# Volume per atom and density of states near the Fermi level of crystals of space group P3m1

We calculated the volume per atom and density of states near the Fermi level of 17 crystals of space group P3m1 with PBE. The runs were done in GPAW 26.7.0. The table shows the results. PBE tends to overestimate volumes slightly. This makes densities slightly too low.

| crystal | volume per atom (Å³) | DOS within 0.2 eV of the Fermi level (states/eV per atom) |
|---|---|---|
| Cu2AgAuSn4 | 21.513 | 0.373 |
| HfTiRuN3 | 10.409 | 0.437 |
| AlPtIr | 14.720 | 0.373 |
| Pt2Ir2SiGe | 15.632 | 0.509 |
| Ta2Mo2CN3 | 10.657 | 0.312 |
| Ga2PN | 16.476 | 0.091 |
| HfTi2MoN4 | 10.270 | 0.591 |
| TaNbMo2P4 | 15.253 | 0.457 |
| Ga3AsN2 | 15.561 | 0.131 |
| NbGaGeC | 17.500 | 0.474 |
| Al5NiCuPt2 | 16.713 | 0.526 |
| Al3SbN2 | 15.703 | 0.202 |
| Sr2In2SnPb | 33.653 | 0.304 |
| Si2Ge3C | 18.881 | 0.081 |
| K5Ag3 | 51.373 | 0.510 |
| Al3CuAg | 16.634 | 0.337 |
| HfV2SiC2 | 12.180 | 0.611 |

The density of states near the Fermi level and the volume per atom show no clear relation in this table. Pt2Ir2SiGe and K5Ag3 are close in density of states near the Fermi level (0.509 states/eV per atom and 0.510 states/eV per atom). They are far apart in volume per atom (15.632 Å³ and 51.373 Å³). The 3 crystals that contain silver have a mean volume per atom of 29.840 Å³. The others have a mean of 15.972 Å³. The volume per atom is largest for K5Ag3 (51.373 Å³) and smallest for HfTi2MoN4 (10.270 Å³).